The table below lists the net spin moment per atom and formation energy of 18 crystals of space group Amm2, all of which I calculated with PBE in Quantum ESPRESSO.

| crystal | net moment per atom (μB) | formation energy (eV/atom) |
|---|---|---|
| Ba3ZrRuSnO9 | 0.139 | -2.3774 |
| NbMnB2 | 0.479 | -0.5531 |
| NaLaNi2O4 | 0.099 | -1.6641 |
| CoAuC2 | 0.412 | 0.9560 |
| Be3CuO4 | 0.124 | -2.0331 |
| BaSrRu2O6 | 0.121 | -1.6970 |
| Ti2TaCo3Ge3 | 0.170 | -0.4983 |
| Fe3O5 | 0.848 | -1.1753 |
| Co2Pt4Ge3 | 0.183 | -0.2350 |
| Fe2CoNiPd2 | 1.511 | -0.0341 |
| CoNi3Pd2 | 0.779 | 0.0300 |
| Fe3NiPdPt | 1.675 | -0.1172 |
| Hf2NbCr2MoN6 | 0.317 | -0.9135 |
| ZrHf2MoO8 | 0.167 | -2.9770 |
| AlFeBi2O6 | 0.500 | -1.5888 |
| IrWO5 | 0.000 | -1.3579 |
| TiFeBi2O6 | 0.400 | -1.6403 |
| WMoO5 | 0.141 | -1.9860 |

No crystal here exceeds the net spin moment per atom of Fe3NiPdPt, which is 1.675 μB, and none falls below that of IrWO5, which is 0.000 μB. I see a general tendency for the formation energy to be higher in crystals whose net spin moment per atom is larger. The tendency does not hold for ZrHf2MoO8 and IrWO5: with 0.167 μB the net spin moment per atom of ZrHf2MoO8 is larger than the 0.000 μB of IrWO5, while the formation energy of ZrHf2MoO8, -2.9770 eV/atom, is lower than that of IrWO5, -1.3579 eV/atom. Taking only the 3 crystals that contain palladium, I get a mean net spin moment per atom of 1.322 μB. For the rest the mean is 0.273 μB.